What follows are 10 films that contain aluminium with their band gap, electron affinity and ionisation energy. Every value comes from our own rev-vdW-DF2 calculations in CP2K. Keep in mind that the geometries were taken from a PBEsol relaxation done beforehand.

| crystal | crystal structure | film | band gap (eV) | electron affinity (eV) | ionisation energy (eV) |
|---|---|---|---|---|---|
| ScAlN2(010) | Cm | 15.4 Å | 1.88 | 2.27 | 4.15 |
| Al2Ga3Sb4As(010) | Cm | 8.6 Å | 0.68 | 4.05 | 4.73 |
| Al3InSb3As(11-20) | R3m | 8.7 Å | 0.51 | 4.24 | 4.75 |
| Al2SbAs(11-20) | P3m1 | 8.4 Å | 1.33 | 3.83 | 5.15 |
| InAlN2(110) | I-42d | 5.0 Å | 0.70 | 4.51 | 5.21 |
| BaAl2Te4(100) | I422 | 4.2 Å | 1.96 | 3.30 | 5.26 |
| AlGaIn3P5(010) | Imm2 | 8.1 Å | 1.16 | 4.31 | 5.47 |
| Al2AsP(11-20) | R3m | 9.9 Å | 0.89 | 4.80 | 5.69 |
| Al2GaAs2P(11-20) | P3m1 | 4.0 Å | 1.90 | 3.88 | 5.78 |
| Ga3AlN4(11-20) | P3m1 | 7.9 Å | 1.86 | 4.11 | 5.98 |

Crystals with a larger band gap tend to have a smaller electron affinity, though this is a tendency and not a strict rule. For AlGaIn3P5(010) and Al2Ga3Sb4As(010) the rule breaks down. The band gap is 1.16 eV for AlGaIn3P5(010) and 0.68 eV for Al2Ga3Sb4As(010), while the electron affinity is 4.31 eV for AlGaIn3P5(010) and 4.05 eV for Al2Ga3Sb4As(010), so the electron affinity of AlGaIn3P5(010) is larger. ScAlN2(010) and Ga3AlN4(11-20) have nearly the same band gap, 1.88 eV and 1.86 eV, but clearly different values of the electron affinity, 2.27 eV and 4.11 eV.